# Calculated density of states near the Fermi level and mean nearest-neighbour distance of crystals of three elements

The density of states near the Fermi level and mean nearest-neighbour distance given here for 9 crystals of three elements were calculated, with PBEsol as the method and VASP as the code. The mean atomic mass is not a result of the calculations. It follows directly from the formula.

```
crystal,structure,DOS within 0.2 eV of the Fermi level (states/eV per atom),mean nearest-neighbour distance (Å),mean atomic mass (u)
AlCuAg,Imm2,0.225,2.590,66
PtRu2W,Heusler,1.032,2.662,145
Cd4Sb2Se,P-6m2,0.159,2.721,110
Al3InP4,Pm-3m,0.445,2.581,40
BaAlPt,P-6m2,0.878,2.828,120
AlWMo,I4mm,0.766,2.673,102
TaMoC2,R-3m,0.436,2.193,75
Fe3SbO6,R3,0.741,1.980,39
NaCd4As3,R-3m,0.043,2.731,87
```

- The largest mean nearest-neighbour distance belongs to BaAlPt, at 2.828 Å. The smallest belongs to Fe3SbO6, at 1.980 Å.
- The mean atomic mass and the mean nearest-neighbour distance broadly follow each other in this table: where one is higher, the other is mostly larger.
- Against the tendency, the mean nearest-neighbour distance of PtRu2W is smaller than that of NaCd4As3 (2.662 Å against 2.731 Å), even though PtRu2W has the higher mean atomic mass (145 u against 87 u).